Volume per atom and density of crystals of space group Pmma that contain oxygen

We calculated volume per atom and density for 8 crystals of space group Pmma that contain oxygen with CHGNet 0.3.0, using the chgnet package. The table gives the results. The mean atomic mass column follows directly from each formula and was not calculated.

```
crystal	mean atomic mass (u)	volume per atom (Å³)	density (g/cm³)
WGeO5	48	11.388	7.009
WSiO5	42	11.447	6.050
TiWO5	45	12.110	6.106
LaTiNO2	47	12.439	6.215
HfWO5	63	13.039	8.047
ZrTiO4	34	13.300	4.226
NaLaZr2O6	44	13.890	5.264
KLaZr2O6	46	14.422	5.255
```

Where the density is higher, the mean atomic mass is mostly higher as well. The trend does not hold for WSiO5 and KLaZr2O6. With 6.050 g/cm³ against 5.255 g/cm³, the density of WSiO5 is higher, while its mean atomic mass, 42 u against 46 u, is lower. The lower density of KLaZr2O6 despite its heavier atoms follows from its volume per atom, 14.422 Å³ compared with 11.447 Å³ for WSiO5. The density is highest for HfWO5, at 8.047 g/cm³, and lowest for ZrTiO4, at 4.226 g/cm³.